Calculated Fermi velocity and c-axis product of resistivity and mean free path of crystals that contain nitrogen

Calculations with PBE in VASP gave the Fermi velocity and c-axis product of resistivity and mean free path shown here. The set covers 13 crystals that contain nitrogen.

```
crystal,structure,mean Fermi velocity (×10⁵ m/s),c-axis product of resistivity and mean free path (×10⁻¹⁶ Ω m²)
AlWN2,P3m1,2.37,7.852
ZrRuN2,P-6m2,2.66,31.671
Ba2N,R-3m,2.81,125.199
NbRuCN,P3m1,3.01,18.303
NbAlN2,P3m1,3.06,16.474
NbWCN,P3m1,3.81,22.247
ZrCrN2,P4/mmm,5.53,10.793
Ti2CN,R-3m,5.87,8.959
Ti2CN,P4/mmm,5.91,9.118
HfNbCN,P4/mmm,7.69,7.290
TiTaCN,P4/mmm,7.74,7.040
ZrN,rock salt,10.10,6.818
HfN,rock salt,10.60,6.592
```

Of all entries, Ba2N shows the largest c-axis product of resistivity and mean free path, 125.199 ×10⁻¹⁶ Ω m². At the other end is HfN, with 6.592 ×10⁻¹⁶ Ω m². A higher Fermi velocity usually goes with a smaller c-axis product of resistivity and mean free path in this table. NbWCN goes against this. Its Fermi velocity is higher than that of AlWN2 (3.81 ×10⁵ m/s against 2.37 ×10⁵ m/s). Yet its c-axis product of resistivity and mean free path is larger (22.247 ×10⁻¹⁶ Ω m² against 7.852 ×10⁻¹⁶ Ω m²). Some of these crystals exist only on paper. Whether all of them can be made is not shown by calculations like these.